The densities of states near the Fermi level of crystals with the cubic perovskite structure that contain oxygen

For this report I calculated the densities of states near the Fermi level of 18 crystals with the cubic perovskite structure that contain oxygen with PBEsol, using FLEUR, and the results are collected in the table. The atomic positions and cell shapes come from a relaxation that I had done before with PBE. The column with the mean atomic mass only depends on the formula, so it is not a calculated result.

| crystal | mean atomic mass (u) | DOS within 0.2 eV of the Fermi level (states/eV per atom) |
|---|---|---|
| YFeO3 | 38.55 | 0.49 |
| CrPbO3 | 61.44 | 0.60 |
| MgVO3 | 24.65 | 0.32 |
| MgTaO3 | 50.65 | 0.30 |
| BaMoO3 | 56.26 | 0.39 |
| VPbO3 | 61.23 | 0.38 |
| CaMoO3 | 36.80 | 0.36 |
| AlInO3 | 37.96 | 0.28 |
| MgCrO3 | 24.86 | 0.76 |
| SrMoO3 | 46.31 | 0.37 |
| MgNbO3 | 33.04 | 0.29 |
| AlGaO3 | 28.94 | 0.45 |
| MoPbO3 | 70.23 | 0.42 |
| SrRuO3 | 47.34 | 0.59 |
| YTiO3 | 36.95 | 0.38 |
| YCoO3 | 39.17 | 0.84 |
| KBiO3 | 59.21 | 0.44 |
| SrNbO3 | 45.70 | 0.25 |

At the top of the range for density of states near the Fermi level is YCoO3 with 0.84 states/eV per atom, and at the bottom is SrNbO3 with 0.25 states/eV per atom. Comparing the density of states near the Fermi level with the mean atomic mass, I did not see a consistent pattern in these crystals.